**Oxygen interstitials in crystals that contain tungsten: density of states near the Fermi level and defect formation energy**

The table below lists the density of states near the Fermi level and defect formation energy of 10 oxygen interstitials in crystals that contain tungsten, calculated with PBE in VASP 6.6.1.

```
crystal    crystal structure                                                                   defect  DOS within 0.4 eV of the Fermi level (states/eV per atom)  defect formation energy (eV)
HfWN2                  P-6m2                                         O interstitial, cell of 37 atoms                                                      0.167                           2.3
W                        bcc                                         O interstitial, cell of 33 atoms                                                      0.484                           0.9
Co3W                P6_3/mmc                                         O interstitial, cell of 25 atoms                                                      0.861                           1.1
NbW2Si6                 C2/m                                         O interstitial, cell of 28 atoms                                                      0.248                           0.4
Nb3W2C2N3               P3m1                                         O interstitial, cell of 41 atoms                                                      0.174                           3.7
WSi2                  I4/mmm  O interstitial, +1% biaxial strain in the (001) plane, cell of 28 atoms                                                      0.196                           1.6
NbW                     Cmmm                                         O interstitial, cell of 33 atoms                                                      0.602                          -1.5
TiWSi2                  Imm2                                         O interstitial, cell of 33 atoms                                                      0.496                          -0.6
W3Si5Ge                   Cm                                         O interstitial, cell of 28 atoms                                                      0.197                           1.2
NbWMoSi6                Fmm2                                         O interstitial, cell of 28 atoms                                                      0.259                           1.2
```

The highest defect formation energy in the table belongs to the O interstitial in Nb3W2C2N3, with 3.7 eV. The lowest belongs to the O interstitial in NbW, with -1.5 eV. Crystals with a higher density of states near the Fermi level tend to have a lower defect formation energy. The trend does not hold for every pair. The O interstitial in Co3W has the higher density of states near the Fermi level (0.861 states/eV per atom against 0.248 states/eV per atom), yet its defect formation energy is higher than that of the O interstitial in NbW2Si6 (1.1 eV against 0.4 eV).

Only neutral defects are considered, and the reference for exchanged atoms is the pure elements.